Table of density and band gap for crystals of space group Cm

The table lists the density and band gap of 15 crystals of space group Cm, calculated with PBEsol in VASP.

| crystal | density (g/cm³) | band gap (eV) |
|---|---|---|
| Ta3AlCo6Ir2 | 13.980 | 0.0 |
| Cu2TeS | 5.920 | 0.0 |
| Zn2CdTe2S | 5.518 | 0.7 |
| Al2Co4SiGe3 | 6.898 | 0.0 |
| GeSnSb4Te8 | 6.270 | 0.0 |
| AlGa2BSb4 | 5.347 | 0.0 |
| Cd10TeSe8S | 5.595 | 0.3 |
| CdCu5O6 | 6.277 | 0.0 |
| Ba3CdSiGe4 | 5.820 | 0.0 |
| Mg2Cd4Te5Se | 5.122 | 1.0 |
| Ni7IrSi8 | 7.063 | 0.0 |
| Cd4SeS3 | 5.058 | 0.9 |
| MgZn3Te4 | 5.178 | 1.3 |
| TaWMoSi6 | 8.485 | 0.0 |
| AlGa2Sb3 | 5.101 | 0.2 |

Ta3AlCo6Ir2 shows the highest density in the table, 13.980 g/cm³, while Cd4SeS3 shows the lowest, 5.058 g/cm³. The band gap and the density tend to run in opposite directions: a larger band gap usually comes with a lower density. Zn2CdTe2S does not follow this tendency: its band gap is larger than that of AlGa2Sb3 (0.7 eV compared with 0.2 eV), yet its density is higher (5.518 g/cm³ compared with 5.101 g/cm³).

Compared with measurement, PBEsol usually gives band gaps that are too small.